Please find below the lattice parameter a and density of 14 crystals of space group P-4m2, which I calculated with WC in GPAW 26.7.0.

```
crystal      a (Å)  density (g/cm³)
Ga2AsP       3.949            4.681
AlInAs2      4.157            4.782
HgZnTe2      4.429            6.988
Al2SbAs      4.186            4.018
Al3GaAs2N2   3.626            4.231
AlGaBi2      4.499            6.702
Al3AgAs2Se2  3.996            4.369
LuTaO4       3.539           10.511
Al3GaAs2P2   3.947            3.466
InAgSe2      4.206            5.797
LiInSe2      4.132            4.511
In3AgAs2Se2  4.276            5.680
AlIn3P4      4.080            4.290
HfSn3O8      3.559            8.133
```

In this table, the lattice parameter a and the density do not appear to be related in any clear way. In the table, AlGaBi2 has the largest lattice parameter a and LuTaO4 the smallest lattice parameter a, with values of 4.499 Å and 3.539 Å respectively.